# Calculated formation energy, elastic constant C44 and bulk modulus of crystals of three elements

Listed below are 9 crystals of three elements with their formation energy, elastic constant C44 and bulk modulus. All values were computed with PET-OMat-S using UPET.

```
crystal      structure  formation energy (eV/atom)  C44 (GPa)  bulk modulus (GPa)
TaAl10Fe          P312                     -0.1268       75.0               111.0
PdPtGe           P-62m                     -0.4878       52.5               169.0
Hf3NbC4          Pm-3m                     -0.9011      162.2               244.7
LiScTa        P6_3/mmc                      0.3738       23.3                68.4
NiCuSn3           P3m1                      0.0146        4.0                64.2
Mn6GePb         P4/mmm                      0.1814      113.3                97.8
LuPdSb    half-Heusler                     -1.0748       52.3                91.9
Li6CS            P-6m2                     -0.2991       19.1                39.1
LiIn3Pt2           R3m                     -0.4982       12.4                74.7
```

Of the crystals listed, Hf3NbC4 has the highest elastic constant C44 (162.2 GPa) and NiCuSn3 the lowest (4.0 GPa). The table shows a broad positive relation between elastic constant C44 and bulk modulus: a higher elastic constant C44 usually accompanies a higher bulk modulus. An exception is Mn6GePb: its elastic constant C44 is higher than that of PdPtGe (113.3 GPa against 52.5 GPa), yet its bulk modulus is lower (97.8 GPa against 169.0 GPa). Crystals that contain lithium (3 in the table) average 18.3 GPa in elastic constant C44, against 76.5 GPa for the others.